**Table of electron affinity, ionisation energy and surface energy for films with (11-20) faces**

VASP 6.6.1 calculations at the PBEsol level provide the electron affinity, ionisation energy and surface energy listed here for 14 films with (11-20) faces.

```
crystal           crystal structure   film  electron affinity (eV)  ionisation energy (eV)  surface energy (J/m²)
LaGdO3(11-20)                  P3m1  3.8 Å                   1.585                   4.246                  1.004
AlInTeC(11-20)                  R3m  7.1 Å                   4.217                   4.640                  0.416
InBAs2(11-20)                   R3m  3.8 Å                   4.198                   5.330                  0.232
MgCd3Te4(11-20)                 R3m  9.2 Å                   3.769                   5.431                  0.288
LiNbS2(11-20)              P6_3/mmc  6.7 Å                   3.924                   4.011                  1.676
TaAgO3(11-20)                  R-3c  5.5 Å                   3.446                   5.635                  0.763
ZnSe(11-20)                wurtzite  6.0 Å                   3.598                   5.918                  0.391
MgZnCdO3(11-20)                P3m1  4.6 Å                   4.296                   5.465                  1.449
Al2InAsN2(11-20)               P3m1  7.0 Å                   4.567                   4.692                  0.671
GaIn4Sb5(11-20)                 R3m  6.8 Å                   4.527                   4.619                  0.469
BiSb(11-20)                     R3m  6.7 Å                   4.351                   4.533                  0.513
Hg2TeS(11-20)                  P3m1  4.4 Å                   3.796                   5.361                  0.091
Sc2O3(11-20)                    R3m  8.5 Å                   1.499                   5.249                  0.832
TaSi2C3(11-20)                 P3m1  6.3 Å                   4.201                   4.418                  2.247
```

There is no clear link between electron affinity and ionisation energy among these crystals. A mean electron affinity of 2.707 eV is found for the 4 crystals that contain oxygen, against 4.115 eV for the others. Electron affinity ranges from 1.499 eV for Sc2O3(11-20) to 4.567 eV for Al2InAsN2(11-20).